Crystals that contain tin: mean nearest-neighbour distance and density

Here we list 8 crystals that contain tin together with their mean nearest-neighbour distance and density. The values are results of PBE+SOC calculations that we run in SIESTA. Unlike the other values, the mean atomic mass follows directly from the formula.

```
crystal,structure,mean atomic mass (u),mean nearest-neighbour distance (Å),density (g/cm³)
In2Ag3Sn2,C2/m,112.95,2.9731,8.163
CuSn,R-3m,91.13,2.8018,7.799
HgSnTeSe,Pmm2,131.47,2.8792,7.308
BaSnO3,cubic perovskite,60.81,2.2808,6.753
SnTe,rock salt,123.16,3.2198,6.127
Sn7C,Amm2,105.37,2.5807,5.534
SiSn3,P-4m2,96.05,2.7282,4.902
SiGeSn2,P3m1,84.53,2.6272,4.773
```

Crystals with a higher mean atomic mass mostly have a larger mean nearest-neighbour distance as well. One departure is seen for Sn7C, whose mean atomic mass of 105.37 u is higher than the 91.13 u of CuSn, while its mean nearest-neighbour distance of 2.5807 Å is smaller than the 2.8018 Å of CuSn. Of all crystals in the table, SnTe has the largest mean nearest-neighbour distance (3.2198 Å) and BaSnO3 the smallest (2.2808 Å).